Here we look at 10 films that contain vanadium. For each one, the table gives the surface energy, density of states near the Fermi level and mean nearest-neighbour distance as calculated with r2SCAN using the unnamed code.

```
crystal          crystal structure    film  surface energy (J/m²)  DOS within 0.2 eV of the Fermi level (states/eV per atom)  mean nearest-neighbour distance (Å)
VCoB2(100)                   I-4m2   7.4 Å                    3.9                                                        0.6                                1.937
TaVC2(10-10)                  R-3m   5.3 Å                    3.4                                                        0.4                                1.957
TiV2C2(11-20)                 R-3m  10.3 Å                    3.5                                                        0.6                                1.985
ZrTiVN3(11-20)                P3m1   4.6 Å                    2.7                                                        0.5                                2.017
VWN2(100)                     Imm2   8.4 Å                    2.8                                                        0.4                                2.050
V2Ru3Ge2(11-20)                R3m   8.3 Å                    2.3                                                        0.6                                2.444
TiVSi2Ge2(110)                F222   8.2 Å                    2.1                                                        0.7                                2.491
V2In(100)                   I4/mmm   6.3 Å                    2.2                                                        1.2                                2.502
V4Pd5(001)                  I4/mmm   5.5 Å                    2.0                                                        1.1                                2.558
Ta6V7(10-11)                  R-3m  12.8 Å                    2.9                                                        1.0                                2.592
```

One trend stands out: when the density of states near the Fermi level is higher, the mean nearest-neighbour distance is in most cases larger too. Looking closely, VCoB2(100) and VWN2(100) do not fit the pattern. The density of states near the Fermi level is 0.6 states/eV per atom for VCoB2(100) and 0.4 states/eV per atom for VWN2(100), while the mean nearest-neighbour distance is 1.937 Å for VCoB2(100) and 2.050 Å for VWN2(100), so the mean nearest-neighbour distance of VCoB2(100) is smaller.